### The distance to the site's neighbours, substitution energy, density of states near the Fermi level and change in volume per atom of point defects in crystals that contain aluminium

For 15 point defects in crystals that contain aluminium, the table gives the distance to the site's neighbours, substitution energy, density of states near the Fermi level and change in volume per atom as calculated with r2SCAN in VASP.

| crystal | crystal structure | defect | mean distance to neighbours (Å) | substitution energy (eV) | DOS within 0.4 eV of the Fermi level (states/eV per atom) | change in volume (%) |
|---|---|---|---|---|---|---|
| Mg16ScAl12 | I-43m | Sn-doped, cell of 29 atoms | 3.28 | 0.30 | 0.38 | 0.9 |
| TiAl | WC type | Pb-doped, cell of 36 atoms | 2.95 | 0.81 | 0.98 | 1.7 |
| Ti2NbAl9 | C2/m | Sn-doped, cell of 36 atoms | 2.88 | 0.57 | 0.31 | 1.1 |
| TiNbAl6 | P4/mmm | Zn-doped, cell of 32 atoms | 2.82 | 0.55 | 0.33 | 0.0 |
| ZrAl3 | Cu3Au type | Lu-doped, cell of 32 atoms | 2.90 | 0.23 | 0.39 | 0.7 |
| Nb2AlC | P6_3/mmc | Ga-doped, cell of 32 atoms | 2.98 | 0.02 | 0.34 | -0.1 |
| AlAs | rock salt | Cd-doped, cell of 32 atoms | 2.76 | 0.72 | 0.35 | 1.5 |
| AlRu | CsCl type | Sb-doped, cell of 32 atoms | 2.78 | 1.58 | 0.56 | 2.1 |
| Al3NiCu | P-3m1 | Au-doped, cell of 30 atoms | 2.66 | -0.17 | 0.19 | 1.8 |
| Al3NiPt | P3m1 | Ir-doped, cell of 30 atoms | 2.61 | 0.35 | 0.23 | -0.1 |
| Hf3TiAl2C2 | P3m1 | Zr-doped, cell of 32 atoms | 2.28 | -0.08 | 0.31 | 1.3 |
| Nb4Al2CN | P-3m1 | Ti-doped, cell of 32 atoms | 2.12 | -0.62 | 0.32 | -0.5 |
| AlCo | CsCl type | Si-doped, cell of 32 atoms | 2.39 | 0.23 | 0.52 | -0.6 |
| SrAlSi | P-6m2 | Sb-doped, cell of 24 atoms | 2.65 | -0.03 | 0.39 | 1.7 |
| AlCuPt2 | P4/mmm | Ga-doped, cell of 32 atoms | 2.71 | 0.94 | 0.21 | 0.2 |

No crystal in the table exceeds the change in volume per atom of Sb-doped AlRu (2.1 %), and none falls below that of Si-doped AlCo (-0.6 %). The substitution energy does not follow the change in volume per atom in any clear way here. The 4 crystals that contain niobium have a mean change in volume per atom of 0.1 %, the others one of 1.0 %.